Crystals that contain silicon: volume per atom and density

The values of volume per atom and density shown here for 7 crystals that contain silicon were obtained from calculations with r2SCAN+D3(BJ), run in VASP. The mean atomic mass depends only on the formula of a crystal and is therefore not part of the calculated results.

<table>
<tr><th>crystal</th><th>mean atomic mass (u)</th><th>volume per atom (Å³)</th><th>density (g/cm³)</th></tr>
<tr><td>Si8HC8 (Pm)</td><td>19</td><td>9.7</td><td>3.2</td></tr>
<tr><td>SiO2 (P6_422)</td><td>20</td><td>13.6</td><td>2.5</td></tr>
<tr><td>Si3N4 (P-43m)</td><td>20</td><td>9.8</td><td>3.4</td></tr>
<tr><td>SiC (wurtzite)</td><td>20</td><td>10.2</td><td>3.3</td></tr>
<tr><td>SiF (R-3m)</td><td>24</td><td>11.4</td><td>3.4</td></tr>
<tr><td>Si16C (P1)</td><td>27</td><td>18.8</td><td>2.4</td></tr>
<tr><td>RbSi2 (P4/mmm)</td><td>47</td><td>37.2</td><td>2.1</td></tr>
</table>

The largest volume per atom in the table belongs to RbSi2 (37.2 Å³), the smallest to Si8HC8 (9.7 Å³). There is a general tendency for a larger volume per atom to go with a higher mean atomic mass. The comparison of SiO2 with SiF runs against the tendency: the volume per atom of SiO2 is larger (13.6 Å³ against 11.4 Å³), whereas its mean atomic mass is lower (20 u against 24 u).